# Mean nearest-neighbour distance and formation energy in crystals that contain silver from calculations

This table lists the mean nearest-neighbour distance and formation energy of 8 crystals that contain silver. The values were calculated with PET-MAD-S 1.6 in UPET 0.3.1.

```
crystal	mean nearest-neighbour distance (Å)	formation energy (eV/atom)
Mg2Ag2CS (P4mm)	2.263	0.0140
BeAg2PbS4 (I-42m)	2.284	-0.4361
Cu2AgSbSe4 (I-42m)	2.458	-0.2017
Na2CuAgI4 (P-42m)	2.759	-0.9238
Ag7Au2Sn3 (Amm2)	2.914	0.0993
Mg2In3Ag3 (P-6m2)	2.956	-0.1157
AgInTe2 (P4/mmm)	2.996	-0.2333
Ba2Ag2BiAs (P-6m2)	3.028	-0.8591
```

In this table, the mean nearest-neighbour distance and the formation energy are not clearly related. Among these crystals, the formation energy is highest for Ag7Au2Sn3, with 0.0993 eV/atom. It is lowest for Na2CuAgI4, with -0.9238 eV/atom.